# Formation energy and band gap of crystals that contain fluorine

For 10 crystals that contain fluorine, we calculated the formation energy and band gap with LDA in SIESTA, and the results are gathered in the table below.

| crystal | structure | formation energy (eV/atom) | band gap (eV) |
|---|---|---|---|
| NbBi2SbF2 | P-6m2 | -0.8417 | 0.000 |
| Ag2BrF | P4/mmm | -0.7118 | 0.000 |
| SbHF2 | P4/mmm | -1.4197 | 0.000 |
| Zn2PF | P-6m2 | -0.8819 | 0.000 |
| Mg2SnPF3 | P4/mmm | -1.9025 | 0.000 |
| Nb3O7F | Cmmm | -3.2189 | 1.461 |
| Cd2HgF6 | C2/m | -2.2837 | 2.145 |
| Cs2CdPbF6 | Fm-3m | -2.7865 | 3.596 |
| KZnF3 | cubic perovskite | -2.9183 | 4.191 |
| RbYF4 | R-3m | -4.0879 | 7.055 |

Crystals with a higher formation energy mostly have a smaller band gap, although this is a tendency rather than a strict rule. Not every pair follows this. Although Cs2CdPbF6 has a higher formation energy than Nb3O7F (-2.7865 eV/atom against -3.2189 eV/atom), its band gap is larger (3.596 eV against 1.461 eV).